This table holds calculated density of states near the Fermi level and mean nearest-neighbour distance for 11 films that contain vanadium. The method was PBE, run in GPAW 26.7.0.

| crystal | crystal structure | film | DOS within 0.2 eV of the Fermi level (states/eV per atom) | mean nearest-neighbour distance (Å) |
|---|---|---|---|---|
| VN(11-20) | WC type | 8.2 Å | 0.64 | 2.001 |
| V2BC(110) | P4/mmm | 6.3 Å | 0.28 | 2.056 |
| Nb3V2C5(001) | – | 11 Å, V at the surface | 0.50 | 2.110 |
| Ta2VC3(001) | – | 14 Å, Ta at the surface | 0.59 | 2.143 |
| VCo2NiSi2(100) | Pmn2_1 | 3.6 Å | 0.87 | 2.214 |
| V3Mn2(110) | – | 11 Å, Mn at the surface | 0.95 | 2.382 |
| CaV2As2(11-20) | P-3m1 | 5.9 Å | 0.69 | 2.493 |
| VReSi4(100) | C2/m | 11.6 Å | 0.56 | 2.534 |
| V2WGe6(001) | C222 | 13.3 Å | 0.79 | 2.544 |
| Ta2VSi6(001) | C222 | 6.5 Å | 0.93 | 2.556 |
| Nb3V2W(010) | – | 14 Å, W at the surface | 1.26 | 2.672 |

Here density of states near the Fermi level and mean nearest-neighbour distance mostly rise together. A higher density of states near the Fermi level usually comes with a larger mean nearest-neighbour distance. Compare VCo2NiSi2(100) and VReSi4(100). VCo2NiSi2(100) has the higher density of states near the Fermi level, 0.87 states/eV per atom against 0.56 states/eV per atom. But its mean nearest-neighbour distance, 2.214 Å, is smaller than the 2.534 Å of VReSi4(100). V3Mn2(110) and V2WGe6(001) also break the pattern. V3Mn2(110) has the higher density of states near the Fermi level, at 0.95 states/eV per atom against 0.79 states/eV per atom. Yet its mean nearest-neighbour distance is smaller: 2.382 Å against 2.544 Å. The density of states near the Fermi level ranges from 0.28 states/eV per atom for V2BC(110) to 1.26 states/eV per atom for Nb3V2W(010). For the 3 crystals that contain carbon, the density of states near the Fermi level averages 0.46 states/eV per atom. For all the others it averages 0.84 states/eV per atom.